### Calculated layer spacing and band gap of sheets that contain bismuth

For 16 sheets that contain bismuth, the table gives the layer spacing and band gap as rev-vdW-DF2 calculations in VASP 6.6.1 yield them.

| crystal | form | layer spacing (Å) | band gap (eV) |
|---|---|---|---|
| SnBiSbTe4 | parallel, Te over Te | 15.11 | 0.633 |
| Bi2S2O | 2 layers | 13.99 | 0.704 |
| ScGeBiTe4 | 2 layers | 13.85 | 0.000 |
| SnBi2Te2Se2 | 2 layers | 13.74 | 0.000 |
| MnBi2Te4 | 2 layers | 13.74 | 0.479 |
| GeBi2Te2Se2 | 2 layers | 13.64 | 0.000 |
| ZnBi2Te4 | 2 layers | 13.52 | 0.330 |
| GeBi2Te2S2 | 2 layers | 13.34 | 0.000 |
| SnBiSbSe4 | 2 layers | 13.07 | 0.314 |
| MnBi2Te2S2 | 2 layers | 13.06 | 0.000 |
| MnBi2S4 | 2 layers | 12.36 | 0.856 |
| Bi2S3 | parallel, S over S | 10.20 | 0.953 |
| Bi2Te2Se | 2 layers | 10.04 | 0.517 |
| BiSbSe3 | parallel, Se over a deeper Se | 9.59 | 0.358 |
| NbBiCl | 3 layers | 7.69 | 0.000 |
| MoBiN3 | 2 layers | 4.96 | 0.000 |

We find no clear connection between the layer spacing and the band gap among these crystals. SnBiSbTe4 has the largest layer spacing in the table, 15.11 Å, and MoBiN3 the smallest, 4.96 Å.